Degree of spin polarisation near the Fermi level and net spin moment per atom of crystals of space group P4/mmm that contain palladium

Each row is one of 8 crystals of space group P4/mmm that contain palladium. The columns give the degree of spin polarisation near the Fermi level and net spin moment per atom. These are calculated values (r2SCAN, VASP). Structure relaxation was a separate step. It used another method, PBE.

```
crystal    degree of spin polarisation (%)  net moment per atom (μB)
MnPd                                  14.7                     2.292
Mn2CoPd                               20.8                     2.323
Mn6PdRuN2                             23.2                     1.984
Mn2PdPt                               32.1                     2.288
Fe5Co4Pd                              36.1                     2.270
Zn2FePd                               37.0                     0.635
Fe3Co2Pd                              45.3                     2.176
Ni3Pd                                 75.4                     0.649
```

Compare the net spin moment per atom and degree of spin polarisation near the Fermi level columns. Mostly, where the net spin moment per atom is larger, the degree of spin polarisation near the Fermi level is lower. Take Fe5Co4Pd and Mn6PdRuN2. The net spin moment per atom of Fe5Co4Pd is larger (2.270 μB vs. 1.984 μB), but its degree of spin polarisation near the Fermi level is higher (36.1 % vs. 23.2 %). This goes against the trend. Take the 4 crystals that contain manganese. On average, their net spin moment per atom is 2.222 μB. The other crystals average 1.433 μB. Mn2CoPd has the largest net spin moment per atom in the table, with 2.323 μB. Zn2FePd has the smallest net spin moment per atom, with 0.635 μB.